# Calculated minimum direct gap and mean nearest-neighbour distance of crystals that contain aluminium

For 9 crystals that contain aluminium, the minimum direct gap and mean nearest-neighbour distance come from calculations with SG4 in VASP 6.6.1. The table collects them. The mean atomic mass is not a result of the calculations. It follows from the formula.

```
crystal               minimum direct gap (eV)  mean atomic mass (u)  mean nearest-neighbour distance (Å)
AlAuSeS (I2_12_12_1)                      0.8                 83.75                                 2.34
AlGaAsP (R3m)                             1.2                 50.65                                 2.38
Ga3AlAs4 (R3m)                            0.7                 66.98                                 2.45
AlGa3P4 (R3m)                             1.8                 45.01                                 2.35
Al4GaAs3N2 (I-4m2)                        1.0                 43.04                                 2.21
LaAlO3 (R-3c)                             3.9                 42.78                                 2.01
AlInAsP (R3m)                             1.2                 61.92                                 2.42
AlAgSeS (I2_12_12_1)                      1.5                 61.47                                 2.36
AlCuSeS (I2_12_12_1)                      1.3                 50.39                                 2.30
```

Crystals with a higher mean atomic mass mostly have a larger mean nearest-neighbour distance as well. AlAuSeS and AlGaAsP go against this. AlAuSeS has a higher mean atomic mass (83.75 u against 50.65 u), yet its mean nearest-neighbour distance is smaller (2.34 Å against 2.38 Å). The largest mean nearest-neighbour distance belongs to Ga3AlAs4, at 2.45 Å. The smallest belongs to LaAlO3, at 2.01 Å.